**Crystals of three elements: elastic constant C13, Poisson's ratio and elastic constant C12**

For 10 crystals of three elements, the elastic constant C13, Poisson's ratio and elastic constant C12 were calculated with PET-OMAD-S in UPET. The values are given below.

| crystal | structure | C13 (GPa) | Poisson's ratio | C12 (GPa) |
|---|---|---|---|---|
| KHgAs | P6_3/mmc | 11.3 | 0.250 | 34 |
| Li2GaPb | P4/mmm | 26.7 | 0.286 | 11 |
| BaGeF6 | R-3m | 27.9 | 0.300 | 38 |
| BaCu2Se2 | I4/mmm | 45.1 | 0.324 | 25 |
| InBP2 | P-4m2 | 65.0 | 0.268 | 56 |
| In6MoO12 | R-3 | 116.0 | 0.319 | 114 |
| Zr3TiH8 | I4/mmm | 126.2 | 0.434 | 132 |
| HfCo2Si2 | I4/mmm | 129.3 | 0.268 | 139 |
| PdMoGe | P-62m | 171.4 | 0.337 | 156 |
| Ti2TaRu3 | P4/mmm | 173.3 | 0.320 | 132 |

A higher elastic constant C13 tends to go with a higher elastic constant C12, though not in every case. Ti2TaRu3 and HfCo2Si2 run against this. Ti2TaRu3 has the higher elastic constant C13 (173.3 GPa against 129.3 GPa), but its elastic constant C12, 132 GPa, is lower than the 139 GPa of HfCo2Si2.